Using LDA in VASP 6.6.1, we calculated the density and volume per atom of 12 crystals of two elements, which the table below summarizes. No calculation enters the mean atomic mass, which is fixed by the chemical formula.

```
crystal	structure	density (g/cm³)	mean atomic mass (u)	volume per atom (Å³)
Nb2S5	I4/mmm	2.476	49.4	33.16
V3Ge	Cu3Au type	7.325	56.4	12.78
GaSb	zinc blende	5.726	95.7	27.77
K3N	P6_3/mmc	2.367	32.8	23.03
NiCu5	C2/m	9.681	62.7	10.76
MgSe	wurtzite	3.373	51.6	25.42
IrRu	R-3m	17.990	146.6	13.54
CoGe	zinc blende	6.410	65.8	17.04
As2Te3	C2/m	6.627	106.5	26.69
WO3	P-42_1m	7.026	58.0	13.70
Bi3N5	Imm2	9.972	87.1	14.51
ScF3	R-3c	2.691	25.5	15.73
```

Where the density is higher, the volume per atom is usually smaller. The trend does not hold for As2Te3 and ScF3. Although the density of As2Te3 is higher (6.627 g/cm³ compared with 2.691 g/cm³), its volume per atom is larger, at 26.69 Å³ against 15.73 Å³. Despite occupying more volume per atom, As2Te3 has the higher density. Its atoms are heavier on average, at 106.5 u compared with 25.5 u for ScF3. A further exception involves GaSb and K3N: GaSb has the higher density (5.726 g/cm³ against 2.367 g/cm³ for K3N), while its volume per atom (27.77 Å³) is larger than that of K3N (23.03 Å³). Heavier atoms make GaSb the denser of the two. With a mean atomic mass of 95.7 u against 32.8 u for K3N, it is denser despite the larger volume per atom. The largest volume per atom in the set belongs to Nb2S5, at 33.16 Å³, while NiCu5 has the smallest volume per atom, at 10.76 Å³. Densities calculated with LDA are usually slightly too high, because its volumes are slightly smaller than measured.